# Maximum shift of a host atom, defect formation energy and density of states near the Fermi level of hydrogen interstitials

The following table collects calculated maximum shift of a host atom, defect formation energy and density of states near the Fermi level for 11 hydrogen interstitials. We obtain them with PBE in VASP 6.6.1.

| crystal | crystal structure | defect | max. shift of a host atom (Å) | defect formation energy (eV) | DOS within 0.4 eV of the Fermi level (states/eV per atom) |
|---|---|---|---|---|---|
| ZrHfCN | P4/mmm | H interstitial, cell of 33 atoms | 0.105 | 1.49 | 0.244 |
| ZrTiN2 | R-3m | H interstitial, cell of 33 atoms | 0.125 | 1.74 | 0.367 |
| Nb5Sb4 | I4/m | H interstitial, cell of 28 atoms | 0.072 | -0.37 | 0.455 |
| Co2NiSi6 | P-3m1 | H interstitial, cell of 37 atoms | 0.138 | 0.99 | 0.208 |
| Ta2NbN3 | Pmc2_1 | H interstitial, cell of 25 atoms | 0.044 | 0.85 | 0.173 |
| CoSi2 | fluorite | H interstitial, cell of 25 atoms | 0.145 | 0.87 | 0.302 |
| PtSb | NiAs type | H interstitial, cell of 33 atoms | 0.215 | 1.06 | 0.467 |
| HfTiN2 | P4/mmm | H interstitial, cell of 33 atoms | 0.176 | 1.84 | 0.402 |
| Si2GeC | P-4m2 | H interstitial, cell of 33 atoms | 1.393 | 0.66 | 0.214 |
| Ir3WO8 | Cmmm | H interstitial, cell of 25 atoms | 0.302 | 0.21 | 0.398 |
| TaW2N3 | P-6m2 | H interstitial, cell of 25 atoms | 0.061 | 1.70 | 0.458 |

The data give no clear link between the density of states near the Fermi level and the defect formation energy. The mean density of states near the Fermi level is 0.241 states/eV per atom among the 3 crystals that contain silicon, compared with 0.370 states/eV per atom among the others. The density of states near the Fermi level ranges from 0.173 states/eV per atom for the H interstitial in Ta2NbN3 to 0.467 states/eV per atom for the H interstitial in PtSb.